Computed change in volume per atom, maximum gap near the Fermi level and distance to the site's neighbours of selected point defects in crystals that contain silicon

This table holds calculated change in volume per atom, maximum gap near the Fermi level and distance to the site's neighbours for 9 point defects in crystals that contain silicon. The calculations used r2SCAN as implemented in GPAW.

```
crystal    crystal structure                      defect  change in volume (%)  max. gap near the Fermi level (eV)  mean distance to neighbours (Å)
SiGe4                   C2/m                    16.7% As                  1.25                               0.484                            2.505
SiGe2                   P3m1  Sb-doped, cell of 24 atoms                  2.86                               0.584                            2.607
SiGe                   I-4m2                    16.7% As                  0.28                               0.658                            2.472
ZnSiAs2                I-42d                      25% Ga                  1.12                               1.345                            2.439
Si4GeC5                 Imm2                     12.5% B                 −3.29                               1.447                            1.743
Si2GeSnO8               Cmm2                     12.5% H                  4.83                               1.920                            2.047
Si2GeN4                 Imma   O-doped, cell of 28 atoms                  1.08                               2.300                            2.020
SiC                 wurtzite                       25% N                 −1.71                               2.356                            1.896
Si3Bi2O9              P6_3/m  Se-doped, cell of 28 atoms                  8.81                               3.534                            2.242
```

Of all entries, Se-doped Si3Bi2O9 shows the largest maximum gap near the Fermi level (3.534 eV) and SiGe4 with 16.7% As the smallest maximum gap near the Fermi level (0.484 eV). Where the maximum gap near the Fermi level is larger, the distance to the site's neighbours is usually smaller.

Se-doped Si3Bi2O9 runs against this: its maximum gap near the Fermi level is larger than that of Si4GeC5 with 12.5% B (3.534 eV against 1.447 eV), yet its distance to the site's neighbours is larger (2.242 Å against 1.743 Å). Mean maximum gap near the Fermi level: 1.232 eV for the 6 crystals that contain germanium, 2.412 eV for the rest.